# Calculated density of states near the Fermi level and net spin moment per atom for films with (001) faces

Here we turn to 9 films with (001) faces. Their density of states near the Fermi level and net spin moment per atom, as calculated with PBE in FLEUR, are listed in the table that follows.

| crystal | crystal structure | film | DOS within 0.2 eV of the Fermi level (states/eV per atom) | net moment per atom (μB) |
|---|---|---|---|---|
| Fe2Ni(001) | I4/mmm | 5.6 Å | 1.03 | 2.101 |
| FeCo(001) | Imma | 16.1 Å | 0.75 | 2.226 |
| CrTe(001) | rock salt | 11.4 Å | 0.53 | 2.000 |
| Co(001) | fcc | 8.8 Å | 1.17 | 1.730 |
| MnFe2(001) | Fmmm | 6.0 Å | 1.35 | 1.793 |
| Ni(001) | fcc | 7.0 Å | 1.83 | 0.682 |
| Fe(001) | bcc | 21.3 Å | 1.08 | 2.346 |
| FeCo2Ni2Pd(001) | – | 12 Å, Pd at the surface | 1.04 | 1.315 |
| CoRh2(001) | – | 12 Å, Co at the surface | 1.43 | 0.808 |

Of the crystals in the table, Fe(001) has the largest net spin moment per atom, 2.346 μB, and Ni(001) the smallest, 0.682 μB. We can see a general tendency here: where the density of states near the Fermi level is higher, the net spin moment per atom is mostly smaller. Fe(001) is one case that doesn't fit. Its density of states near the Fermi level of 1.08 states/eV per atom is higher than the 0.53 states/eV per atom of CrTe(001). Its net spin moment per atom of 2.346 μB is larger than the 2.000 μB of CrTe(001). The 5 crystals that contain iron have a mean net spin moment per atom of 1.956 μB, while the remaining ones average 1.305 μB. A similar density of states near the Fermi level does not guarantee a similar net spin moment per atom. For Fe2Ni(001) and FeCo2Ni2Pd(001) the density of states near the Fermi level is 1.03 states/eV per atom and 1.04 states/eV per atom, but the net spin moment per atom is 2.101 μB and 1.315 μB.